For 6 crystals of space group P-4m2 we calculated the lattice parameter a and maximum atomic spin moment with LDA in CP2K, and the results are gathered in the table below.

| crystal | a (Å) | max. spin moment of an atom (μB) |
|---|---|---|
| MgMn3S4 | 3.8120 | 4.24 |
| CrCuTe2 | 4.2050 | 3.53 |
| MgMn3Se4 | 4.0404 | 4.40 |
| MgMn3Te4 | 4.3747 | 4.46 |
| ZnCuO2 | 3.1163 | 0.54 |
| MnFeTe2 | 3.5918 | 2.47 |

Sorting the table by maximum atomic spin moment shows the lattice parameter a mostly rising with it, so crystals with a larger maximum atomic spin moment usually have a larger lattice parameter a. MgMn3S4 and CrCuTe2 break the pattern: MgMn3S4 has the larger maximum atomic spin moment of the two (4.24 μB versus 3.53 μB), and still its lattice parameter a (3.8120 Å) is smaller than that of CrCuTe2 (4.2050 Å).